I calculated the gap between filled and empty levels and maximum atomic spin moment of 11 point defects in crystals that contain oxygen with B3LYP, using the unnamed plane-wave code, and put the results in the table below. The crystal structures come from a prior r2SCAN relaxation.

| crystal | crystal structure | defect | gap between filled and empty levels (eV) | max. spin moment of an atom (μB) |
|---|---|---|---|---|
| LiTaO3 | R3c | Nb-doped, cell of 40 atoms | 1.5 | 0.884 |
| Sc2AlGaO6 | Cm | 12.5% Mg | 1.9 | 0.744 |
| Mg3ZnO4 | Pm-3m | Cu-doped, cell of 32 atoms | 3.0 | 0.731 |
| CaCdSi2O6 | C2/c | Cd vacancy, cell of 39 atoms | 0.8 | 0.322 |
| Ca2Nb2O7 | Fd-3m | Mo-doped, cell of 44 atoms | 1.9 | 0.589 |
| MgZn2O3 | P6_3mc | Zn vacancy (site 1 of 2), cell of 47 atoms | 0.8 | 0.486 |
| Sr2FeO3 | Immm | Fe vacancy, cell of 29 atoms | 2.3 | 3.424 |
| GaCuO2 | R-3m | Ga vacancy, cell of 27 atoms | 0.0 | 0.435 |
| TiO2 | Pbcn | N-doped, cell of 24 atoms | 2.8 | 0.628 |
| MnCO3 | R-3c | O interstitial, cell of 41 atoms | 4.6 | 4.261 |
| KNaLi6Pb2O8 | P1 | Pb vacancy (site 1 of 2), cell of 35 atoms | 2.1 | 0.771 |

Crystals with a larger maximum atomic spin moment mostly have a larger gap between filled and empty levels as well, though not in every case. It doesn't hold for every pair. For Nb-doped LiTaO3 I get a maximum atomic spin moment of 0.884 μB and a gap between filled and empty levels of 1.5 eV, for N-doped TiO2 a maximum atomic spin moment of 0.628 μB and a gap between filled and empty levels of 2.8 eV, so Nb-doped LiTaO3 has the larger maximum atomic spin moment but its gap between filled and empty levels is smaller. I get the largest gap between filled and empty levels for the O interstitial in MnCO3, 4.6 eV, and the smallest gap between filled and empty levels for the Ga vacancy in GaCuO2, 0.0 eV.